GPAW 26.7.0 was used to calculate the band gap and formation energy of 11 crystals that contain magnesium with PBE, and the results were entered in the table. The mean atomic mass was not a calculated result. It followed directly from the chemical formula.

```json
[
  {"crystal": "MgIr2Sn (Heusler)", "mean atomic mass (u)": 132, "band gap (eV)": 0.00, "formation energy (eV/atom)": -0.295},
  {"crystal": "MgZrIr6Si4 (P6/mmm)", "mean atomic mass (u)": 115, "band gap (eV)": 0.00, "formation energy (eV/atom)": -0.561},
  {"crystal": "MgTi2Hg3Se8 (C2)", "mean atomic mass (u)": 97, "band gap (eV)": 0.61, "formation energy (eV/atom)": -0.643},
  {"crystal": "MgAg3 (Cu3Au type)", "mean atomic mass (u)": 87, "band gap (eV)": 0.00, "formation energy (eV/atom)": -0.168},
  {"crystal": "MgCdHg2S4 (Pmm2)", "mean atomic mass (u)": 83, "band gap (eV)": 0.69, "formation energy (eV/atom)": -0.612},
  {"crystal": "Mg2GaPt (F-43m)", "mean atomic mass (u)": 78, "band gap (eV)": 0.00, "formation energy (eV/atom)": -0.478},
  {"crystal": "Mg4Te2SeS (I4/mmm)", "mean atomic mass (u)": 58, "band gap (eV)": 0.97, "formation energy (eV/atom)": -1.025},
  {"crystal": "Mg2AgGe (F-43m)", "mean atomic mass (u)": 57, "band gap (eV)": 0.00, "formation energy (eV/atom)": 0.010},
  {"crystal": "Mg2ZrHfO6 (I4/m)", "mean atomic mass (u)": 41, "band gap (eV)": 2.07, "formation energy (eV/atom)": -2.784},
  {"crystal": "Ca2MgTeO6 (Fm-3m)", "mean atomic mass (u)": 33, "band gap (eV)": 2.57, "formation energy (eV/atom)": -2.221},
  {"crystal": "Mg2NbO4 (Imma)", "mean atomic mass (u)": 29, "band gap (eV)": 0.00, "formation energy (eV/atom)": -2.626}
]
```

Crystals with a higher formation energy tended to have a smaller band gap. Compared with Mg2NbO4, MgCdHg2S4 had a higher formation energy, -0.612 eV/atom against -2.626 eV/atom, but a larger band gap, 0.69 eV against 0.00 eV, contrary to the tendency. The 3 crystals that contain oxygen had a mean formation energy of -2.544 eV/atom, the others a mean of -0.471 eV/atom.